Results for crystals that contain gold: minimum optical phonon frequency and Young's modulus

The following values of minimum optical phonon frequency and Young's modulus were obtained from PET-MAD-S 1.6 calculations in UPET 0.3.1 for 9 crystals that contain gold.

| crystal | structure | min. optical phonon at Γ (cm⁻¹) | Young's modulus (GPa) |
|---|---|---|---|
| Li3AuBr4 | I4/mmm | -43.6 | 36 |
| Au3Pb | Pmmn | 16.9 | 35 |
| Au3PdSn2 | C2/m | 25.8 | 47 |
| AuSn2Pb2 | Aea2 | 28.4 | 25 |
| InAuSn3 | Cc | 35.9 | 45 |
| AlAuRu3B7 | Pm | 54.2 | 142 |
| AgAuPt2 | P2/m | 63.5 | 127 |
| ScAuHg2 | Heusler | 79.6 | 59 |
| Al2Au | antifluorite | 212.9 | 103 |

- Crystals with a higher Young's modulus tend to have a higher minimum optical phonon frequency as well.
- An exception is found in Li3AuBr4 and AuSn2Pb2: although the Young's modulus of Li3AuBr4 is higher (36 GPa against 25 GPa), its minimum optical phonon frequency is lower than that of AuSn2Pb2 (-43.6 cm⁻¹ against 28.4 cm⁻¹).
- The tendency is also not followed by AlAuRu3B7 relative to ScAuHg2. At 142 GPa, the Young's modulus of AlAuRu3B7 is higher than that of ScAuHg2 (59 GPa), whereas the minimum optical phonon frequency of AlAuRu3B7, at 54.2 cm⁻¹, is lower than that of ScAuHg2, at 79.6 cm⁻¹.
- The Young's modulus is highest for AlAuRu3B7, at 142 GPa, and lowest for AuSn2Pb2, at 25 GPa.
- The 3 crystals that contain tin have a mean Young's modulus of 39 GPa, while the others have a mean of 84 GPa.

In the table of phonon frequencies, a negative entry denotes an imaginary frequency. Such a frequency indicates that the structure is not stable in the form considered.